Table of density of states near the Fermi level and Fermi velocity for crystals that contain aluminium

Listed are 8 crystals that contain aluminium with their density of states near the Fermi level and Fermi velocity, as calculated by PBEsol in FLEUR. Prior to these calculations, the structures had been relaxed with r2SCAN. Unlike the other values, the mean atomic mass was not calculated but taken from the formula.

| crystal | DOS within 0.2 eV of the Fermi level (states/eV per atom) | mean atomic mass (u) | mean Fermi velocity (×10⁵ m/s) |
|---|---|---|---|
| NbAlCu2 (P4/mmm) | 0.628 | 61.75 | 4.85 |
| AlPt (R-3m) | 0.270 | 111.03 | 9.71 |
| Al2NiRh (Heusler) | 0.600 | 53.89 | 4.94 |
| Al2WMo (C2/m) | 0.521 | 83.44 | 6.42 |
| BaAlGa (P-6m2) | 0.701 | 78.01 | 3.13 |
| AlCu3 (I4/mmm) | 0.320 | 54.41 | 9.52 |
| AlAuTe2 (P-3m1) | 0.368 | 119.79 | 6.45 |
| NbAlRu2 (P4/mmm) | 0.320 | 80.51 | 4.41 |

On the whole, the density of states near the Fermi level is lower where the Fermi velocity is higher, although the tendency is not strict. The tendency does not hold for Al2WMo compared with NbAlRu2. With Fermi velocity values of 6.42 ×10⁵ m/s and 4.41 ×10⁵ m/s, their densities of states near the Fermi level are 0.521 states/eV per atom and 0.320 states/eV per atom, so the density of states near the Fermi level of Al2WMo is higher. Of the crystals listed, AlPt has the highest Fermi velocity, at 9.71 ×10⁵ m/s, and BaAlGa the lowest, at 3.13 ×10⁵ m/s.